This table contains density and volume per atom of 17 crystals that contain niobium, computed at the SevenNet-l3i5 level with SevenNet. Values of mean atomic mass are taken from the formula and were not calculated.

```
crystal     structure  density (g/cm³)  volume per atom (Å³)  mean atomic mass (u)
NbRuN2         P4/mmm              8.6                10.741                  55.5
HfTiNbN3         I4mm              9.2                10.887                  60.2
TiNbC2         P4/mmm              6.3                10.901                  41.2
HfTa2Nb3N6       Amm2             11.3                11.011                  75.3
TaNb2N3          C2/m             10.2                11.115                  68.1
Ti3NbO8          C2/m              4.5                11.137                  30.4
TiNbO4           Cmmm              4.9                11.484                  34.1
Ta5NbN6         P-62m             12.9                11.591                  90.1
Hf7NbN8          C2/m             13.0                11.608                  90.9
Ti3NbC4         P-43m              4.4                13.514                  35.6
BaCaNb2O6        P4mm              5.5                13.937                  45.9
TaNbSb2O10         Pm              5.6                14.229                  48.4
Ba2ZrNbO6      P4/mmm              6.2                14.857                  55.5
Na2NbNO6          R32              2.7                15.107                  24.9
NbRe3            Cmmm             17.3                15.655                 162.9
Ta2NbRu3       P4/mmm             13.0                16.149                 126.3
Na2Nb2S3O3         R3              3.7                16.873                  37.6
```

No consistent tendency links the volume per atom to the density among the listed crystals. Densities are calculated by dividing the mean atomic mass, in u, by the volume per atom, in Å³, and multiplying by 1.6605 for g/cm³.